Films with (10-10) faces: electron affinity, minimum direct gap, ionisation energy and surface energy

Below are the electron affinity, minimum direct gap, ionisation energy and surface energy for 10 films with (10-10) faces. I computed every value with PBE in Quantum ESPRESSO.

```
crystal               crystal structure    film  electron affinity (eV)  minimum direct gap (eV)  ionisation energy (eV)  surface energy (J/m²)
Pb3Te2S(10-10)                    P-3m1  15.6 Å                   3.993                      0.6                    4.55                    0.3
TiSiC2(10-10)                    P6_3mc   5.5 Å                   2.924                      0.6                    3.34                    1.7
HgS(10-10)                       P6_3mc   3.7 Å                   4.912                      0.6                    5.49                    0.1
MgZrN2(10-10)                      R-3m   3.7 Å                   3.288                      0.7                    3.77                    2.0
BP(10-10)                      wurtzite  13.9 Å                   4.452                      1.5                    4.97                    1.5
Mg3Cd3Te2SeS3(10-10)               P31m  19.5 Å                   4.359                      1.5                    5.85                    0.2
CdS(10-10)                       P6_3mc   3.6 Å                   3.943                      1.8                    5.76                    0.3
LiI(10-10)                     wurtzite   7.9 Å                   2.129                      4.5                    6.59                    0.1
K2TiF6(10-10)                     P-3m1  20.2 Å                   2.677                      4.8                    7.42                    0.2
Rb2SnF6(10-10)                    P-3m1  21.4 Å                   2.188                      5.3                    7.42                    0.2
```

Taking only the 4 crystals that contain sulfur, I get a mean surface energy of 0.2 J/m². The others give 0.9 J/m². On the whole the ionisation energy falls as the surface energy rises, with some exceptions. Compare K2TiF6(10-10) and HgS(10-10). The surface energy of K2TiF6(10-10) is higher (0.2 J/m² against 0.1 J/m²), and still its ionisation energy is higher (7.42 eV against 5.49 eV).